### Minimum direct gap, lattice parameter a, effective electron mass and maximum zone-centre phonon frequency without LO shift of crystals of space group Fm-3m that contain iodine

This table holds minimum direct gap, lattice parameter a, effective electron mass and maximum zone-centre phonon frequency without LO shift for 7 crystals of space group Fm-3m that contain iodine, each obtained from PBEsol calculations run in VASP.

```
crystal    minimum direct gap (eV)    a (Å)  electron mass (mₑ)  max. phonon at Γ, no LO shift (cm⁻¹)
Cs2LiSbI6                    2.135  11.7912               0.333                                202.08
K2ScCuI6                     1.698  11.2999               0.511                                194.28
Na6CdI8                      2.549  12.7386               0.409                                176.77
K3LaI6                       3.169  12.7420               0.424                                153.37
Na2LuAgI6                    2.083  11.6705               0.328                                147.38
K2LuCuI6                     1.731  11.4459               0.228                                145.65
Rb2LuAgI6                    2.166  11.7441               0.218                                142.40
```

K2ScCuI6 has the largest effective electron mass in the table, 0.511 mₑ, and Rb2LuAgI6 the smallest, 0.218 mₑ. Where the effective electron mass is larger, the maximum zone-centre phonon frequency without LO shift is usually higher too.

Compare K3LaI6 with Cs2LiSbI6: effective electron mass 0.424 mₑ and 0.333 mₑ, maximum zone-centre phonon frequency without LO shift 153.37 cm⁻¹ and 202.08 cm⁻¹. Here the larger effective electron mass comes with the lower maximum zone-centre phonon frequency without LO shift. A pair close in effective electron mass is Cs2LiSbI6 and Na2LuAgI6 (0.333 mₑ, 0.328 mₑ). Their maximum zone-centre phonon frequencies without LO shift are 202.08 cm⁻¹ and 147.38 cm⁻¹. Mean effective electron mass: 0.258 mₑ for the 3 entries that contain lutetium, 0.419 mₑ for the rest. Not all of these crystals need be possible to make. Calculations like these cannot tell, and some of the crystals exist only on paper.